The table gives surface energy relative to the bulk and H2 and band gap of 8 films that contain tin. These are calculated values, obtained with r2SCAN in GPAW.

| crystal | crystal structure | film | surface energy against bulk and H2 (J/m²) | band gap (eV) |
|---|---|---|---|---|
| GeSn(001) | Pmma | 18.5 Å, H-capped | 0.84 | 0.00 |
| Si2Ge3Sn(100) | I-4m2 | 6.1 Å, H-capped | 0.28 | 1.27 |
| SiSn(100) | Imm2 | 8.4 Å, H-capped | 0.20 | 1.33 |
| Si2Sn(100) | I-4m2 | 8.2 Å, H-capped | 0.21 | 1.00 |
| Si5Sn(11-20) | P3m1 | 6.0 Å, H-capped | 0.10 | 1.70 |
| Si3Sn(100) | Pmn2_1 | 6.0 Å, H-capped | 0.18 | 1.64 |
| Si4GeSn(010) | Imm2 | 18.0 Å, H-capped | 0.16 | 0.59 |
| Ge3Sn(10-10) | P-3m1 | 10.8 Å, H-capped | 0.30 | 0.52 |

In most cases, a larger band gap goes with a lower surface energy relative to the bulk and H2. The trend fails for Si2Ge3Sn(100) and Si4GeSn(010). Of the two, Si2Ge3Sn(100) has the larger band gap, at 1.27 eV against 0.59 eV. Yet its surface energy relative to the bulk and H2 of 0.28 J/m² is higher than the 0.16 J/m² of Si4GeSn(010).

For crystals that contain germanium (4 of them), the average band gap is 0.59 eV. For the others it is 1.42 eV. Si5Sn(11-20) has the largest band gap in the table, at 1.70 eV. GeSn(001) has the smallest, at 0.00 eV.